**Results for point defects in crystals that contain arsenic: maximum shift of a host atom and defect formation energy**

Here we have 7 point defects in crystals that contain arsenic. Their maximum shift of a host atom and defect formation energy were computed with PET-OMat-S, using UPET.

| crystal | crystal structure | defect | max. shift of a host atom (Å) | defect formation energy (eV) |
|---|---|---|---|---|
| Si2AsP | – | P-on-As antisite (site 2 of 3), sheet, cell of 36 atoms | 0.05 | -0.21 |
| Ga3AsP2 | P3m1 | As-on-P antisite (site 1 of 2), cell of 24 atoms | 0.08 | 0.20 |
| Mg3SbAs | Pmm2 | Mg interstitial, cell of 31 atoms | 0.26 | 0.40 |
| In4AsN3 | P-43m | As vacancy, cell of 31 atoms | 0.28 | 0.54 |
| Al2AsP | P-4m2 | H interstitial, cell of 33 atoms | 0.58 | 1.33 |
| AlIn2AsP2 | P3m1 | Al-on-As antisite, cell of 24 atoms | 0.09 | 1.93 |
| Al2Ga3As3P2 | R3m | As vacancy (next to 4 Ga), cell of 29 atoms | 0.50 | 2.86 |

For the maximum shift of a host atom, the extremes are the H interstitial in Al2AsP (0.58 Å) and the P-on-As antisite in Si2AsP (0.05 Å). If you compare crystals two at a time, the one with the higher defect formation energy mostly also has the larger maximum shift of a host atom. Look at the Al-on-As antisite in AlIn2AsP2 and the As vacancy in In4AsN3 to see that the rule is not strict: the Al-on-As antisite in AlIn2AsP2 has a higher defect formation energy (1.93 eV against 0.54 eV), but a smaller maximum shift of a host atom (0.09 Å against 0.28 Å). Among the crystals that contain aluminium, 3 in number, the mean maximum shift of a host atom is 0.39 Å. For the other crystals it is 0.17 Å. All defects here are neutral. Their energies refer to atoms exchanged with the pure elements.